**Crystals of space group Pa-3: band gap and mean nearest-neighbour distance**

Calculated band gap and mean nearest-neighbour distance for 7 crystals of space group Pa-3. Method LDA, program GPAW. The mean atomic mass needs no calculation and is given from the formula.

```
crystal  band gap (eV)  mean nearest-neighbour distance (Å)  mean atomic mass (u)
SiO2               4.6                                1.813                  20.0
GeO2               1.3                                1.911                  34.9
SnO2               1.2                                2.063                  50.2
ZnSe2              0.6                                2.441                  74.4
SiSe2              0.0                                2.491                  62.0
NiAs2              0.0                                2.349                  69.5
PbO2               0.0                                2.166                  79.7
```

SiO2 4.6 eV, GeO2 1.3 eV, SnO2 1.2 eV, PbO2 0.0 eV. Band gap decreases with each step down the group. Where the mean nearest-neighbour distance is larger, the band gap is mostly smaller. ZnSe2 vs PbO2: the mean nearest-neighbour distance of ZnSe2 is larger (2.441 Å vs 2.166 Å), its band gap larger (0.6 eV vs 0.0 eV). Contrary to the trend.